## Change in volume per atom and density of states near the Fermi level of point defects in crystals that contain tantalum

Here are calculated values for 14 point defects in crystals that contain tantalum, covering change in volume per atom and density of states near the Fermi level, obtained with r2SCAN using VASP 6.6.1.

```json
[
  {"crystal": "TiTaCN", "crystal structure": "R3m", "defect": "P-doped, cell of 28 atoms", "change in volume (%)": 3.7, "DOS within 0.4 eV of the Fermi level (states/eV per atom)": 0.35},
  {"crystal": "TaNbN", "crystal structure": "P31m", "defect": "Cl-doped, cell of 27 atoms", "change in volume (%)": 3.6, "DOS within 0.4 eV of the Fermi level (states/eV per atom)": 0.48},
  {"crystal": "HfTa2Nb4N7", "crystal structure": "C2/m", "defect": "Bi-doped, cell of 42 atoms", "change in volume (%)": 2.9, "DOS within 0.4 eV of the Fermi level (states/eV per atom)": 0.29},
  {"crystal": "TaVC2", "crystal structure": "R-3m", "defect": "25% Mo", "change in volume (%)": 1.8, "DOS within 0.4 eV of the Fermi level (states/eV per atom)": 0.40},
  {"crystal": "TiTaSi4", "crystal structure": "Amm2", "defect": "12.5% Ge", "change in volume (%)": 1.6, "DOS within 0.4 eV of the Fermi level (states/eV per atom)": 0.41},
  {"crystal": "Hf2TaNbN4", "crystal structure": "P-6m2", "defect": "Sn-doped, cell of 32 atoms", "change in volume (%)": 1.5, "DOS within 0.4 eV of the Fermi level (states/eV per atom)": 0.33},
  {"crystal": "Ta2NbW5", "crystal structure": "P2/m", "defect": "25% Hf", "change in volume (%)": 0.9, "DOS within 0.4 eV of the Fermi level (states/eV per atom)": 0.65},
  {"crystal": "TaNbC2", "crystal structure": "R-3m", "defect": "B-doped, cell of 28 atoms", "change in volume (%)": 0.6, "DOS within 0.4 eV of the Fermi level (states/eV per atom)": 0.32},
  {"crystal": "Ta2NbSi6", "crystal structure": "C222", "defect": "4.17% Al", "change in volume (%)": 0.5, "DOS within 0.4 eV of the Fermi level (states/eV per atom)": 0.29},
  {"crystal": "Ta3W3N4", "crystal structure": "P4mm", "defect": "12.5% O", "change in volume (%)": 0.2, "DOS within 0.4 eV of the Fermi level (states/eV per atom)": 0.29},
  {"crystal": "Ta2NbN3", "crystal structure": "Amm2", "defect": "6.67% O", "change in volume (%)": 0.1, "DOS within 0.4 eV of the Fermi level (states/eV per atom)": 0.09},
  {"crystal": "TaB2", "crystal structure": "P6/mmm", "defect": "W-doped, cell of 24 atoms", "change in volume (%)": -0.6, "DOS within 0.4 eV of the Fermi level (states/eV per atom)": 0.30},
  {"crystal": "TaInSe2", "crystal structure": "P-6m2", "defect": "25% Ga", "change in volume (%)": -0.8, "DOS within 0.4 eV of the Fermi level (states/eV per atom)": 0.38},
  {"crystal": "TaRu3", "crystal structure": "Cu3Au type", "defect": "V-doped, cell of 32 atoms", "change in volume (%)": -0.9, "DOS within 0.4 eV of the Fermi level (states/eV per atom)": 1.05}
]
```

The change in volume per atom does not follow the density of states near the Fermi level in any clear way in this set. Looking at the density of states near the Fermi level, the extremes are V-doped TaRu3 at 1.05 states/eV per atom and Ta2NbN3 with 6.67% O at 0.09 states/eV per atom.